## Crystals that contain selenium: maximum zone-centre phonon frequency without LO shift, transverse speed of sound, volume per atom and Young's modulus

This section reports calculated maximum zone-centre phonon frequency without LO shift, transverse speed of sound, volume per atom and Young's modulus for 19 crystals that contain selenium. All values come from PET-OMat-S calculations carried out in UPET.

| crystal | structure | max. phonon at Γ, no LO shift (cm⁻¹) | transverse speed of sound (km/s) | volume per atom (Å³) | Young's modulus (GPa) |
|---|---|---|---|---|---|
| NaLiGa2Se4 | C222_1 | 305 | 1.68 | 26.99 | 28.0 |
| MnCd4Te4Se | R3m | 190 | 1.59 | 34.13 | 35.9 |
| Mg4Hg2Te4SeS | C2 | 301 | 1.67 | 32.09 | 36.2 |
| Hg5TeSe2S2 | Imm2 | 225 | 1.36 | 30.39 | 37.2 |
| CdPb2Te2Se | P-3m1 | 129 | 1.34 | 31.31 | 37.4 |
| Hg5TeSe3S | Imm2 | 207 | 1.38 | 31.20 | 38.0 |
| ZnCd4Te4Se | R3m | 179 | 1.63 | 33.65 | 38.3 |
| Cd2HgSe2S | I-4m2 | 235 | 1.62 | 28.91 | 41.6 |
| NaAgSe | P4/nmm | 157 | 1.79 | 22.38 | 43.3 |
| Ni2HgSe3 | P-3m1 | 280 | 1.50 | 19.81 | 46.1 |
| ZnAg2SiSe4 | I-4 | 374 | 1.83 | 24.91 | 47.0 |
| Ga2Se2S | Imm2 | 366 | 2.17 | 25.38 | 48.1 |
| Sn2TeSe | R-3m | 117 | 1.74 | 30.20 | 48.3 |
| Zn7HgTe7Se | Pm | 190 | 1.88 | 29.67 | 52.2 |
| Mg5Zn3SeS7 | P3m1 | 393 | 2.75 | 22.44 | 58.0 |
| Zn3Te2Se | C222 | 193 | 2.13 | 24.77 | 69.0 |
| Zn4TeSe3 | Pm-3m | 151 | 2.12 | 20.75 | 71.4 |
| AlPbAsSe | P4/mmm | 180 | 2.07 | 24.53 | 72.2 |
| Fe2TeSe | R-3m | 251 | 2.38 | 16.47 | 122.4 |

The Young's modulus ranges from 28.0 GPa for NaLiGa2Se4 up to 122.4 GPa for Fe2TeSe. There is a general tendency for the transverse speed of sound to be higher where the Young's modulus is higher, although the pattern is not strict. One departure from the trend involves Hg5TeSe3S and NaLiGa2Se4. The Young's modulus is 38.0 GPa for Hg5TeSe3S and 28.0 GPa for NaLiGa2Se4, whereas the transverse speed of sound is 1.38 km/s and 1.68 km/s respectively, so the transverse speed of sound of Hg5TeSe3S is lower despite its higher Young's modulus.